### Overview of crystals of two elements with calculated elastic constant C11, elastic constant C13 and estimated Vickers hardness

This table gives calculated values, not measured ones: the elastic constant C11, elastic constant C13 and estimated Vickers hardness of 6 crystals of two elements, obtained with PET-MAD-S 1.6 in UPET 0.3.1.

| crystal | structure | C11 (GPa) | C13 (GPa) | estimated Vickers hardness (GPa) |
|---|---|---|---|---|
| Si3C | P-4m2 | 184 | 98.8 | 11.9 |
| SiGe | P-3m1 | 149 | 30.3 | 7.5 |
| SiGe | P-6m2 | 148 | 29.7 | 7.4 |
| Si5Sn | I-4m2 | 142 | 54.6 | 6.9 |
| SiSn5 | P-3m1 | 76 | 24.9 | 3.3 |
| InSb | wurtzite | 73 | 23.9 | 3.1 |

In this table the estimated Vickers hardness rises strictly with the elastic constant C11, so both give one and the same order. The highest elastic constant C11 belongs to Si3C (184 GPa), the lowest to InSb (73 GPa).